A comparison of volume per atom, minimum optical phonon frequency and formation energy among crystals of three elements

This screening covered 9 crystals of three elements. Their volume per atom, minimum optical phonon frequency and formation energy were computed with PET-MAD-S 1.6 in UPET 0.3.1 and are collected in the table.

```
crystal,structure,volume per atom (Å³),min. optical phonon at Γ (cm⁻¹),formation energy (eV/atom)
BaCdF4,P4/mmm,16.14,88,-3.2896
Ti4CN3,C2/m,9.73,205,-1.7915
Ti3SeS2,Cm,15.65,133,-1.5398
In2CuAg,Pmm2,19.07,42,0.0794
HfMoSi,P3m1,17.73,123,-0.0900
AlRe2B2,Cmmm,10.51,92,-0.3147
Zr5Hf5Pt6,Amm2,19.56,-32,-0.9046
ThCu2Pb2,P4/nmm,22.33,-44,-0.0821
HfSi5Ge6,P3m1,22.46,11,0.1119
```

There is a general trend for the volume per atom to fall as the minimum optical phonon frequency rises, although it does not hold for every crystal. The trend has exceptions. Ti3SeS2 has a higher minimum optical phonon frequency than AlRe2B2 (133 cm⁻¹ against 92 cm⁻¹), yet its volume per atom, 15.65 Å³, is larger than that of AlRe2B2, 10.51 Å³. At the two ends of the minimum optical phonon frequency range stand Ti4CN3, at the top with 205 cm⁻¹, and ThCu2Pb2, at the bottom with −44 cm⁻¹. Some frequencies in the table are listed as negative. By convention, these are imaginary frequencies, and they show that the structure, as given, is not stable.